Using the unnamed code with PBEsol, the maximum atomic spin moment and outward shift of the neighbours were computed for 7 oxygen vacancies. The table below summarises the results.

```
crystal    crystal structure                                              defect  max. spin moment of an atom (μB)  mean outward shift of neighbours (Å)
Ba2RuPbO6               I4/m           O vacancy (6-fold site), cell of 29 atoms                               1.5                                 0.012
NbVO4                   Imm2  O vacancy (next to 1 Nb and 2 V), cell of 23 atoms                               1.2                                 0.003
SrRuTeO6                P312                         O vacancy, cell of 26 atoms                               1.2                                −0.086
CeSO                    P3m1           O vacancy (site 2 of 3), cell of 35 atoms                               0.3                                 0.176
Ba2CoO4                 Pnma           O vacancy (5-fold site), cell of 27 atoms                               2.7                                 0.211
FeCO3                   R-3c                         O vacancy, cell of 29 atoms                               3.5                                −0.236
V2O3                    R-3c                         O vacancy, cell of 39 atoms                               0.9                                −0.046
```

The outward shift of the neighbours ranged from −0.236 Å for the O vacancy in FeCO3 to 0.211 Å for the O vacancy in Ba2CoO4. No clear relation between the maximum atomic spin moment and the outward shift of the neighbours was apparent in this table.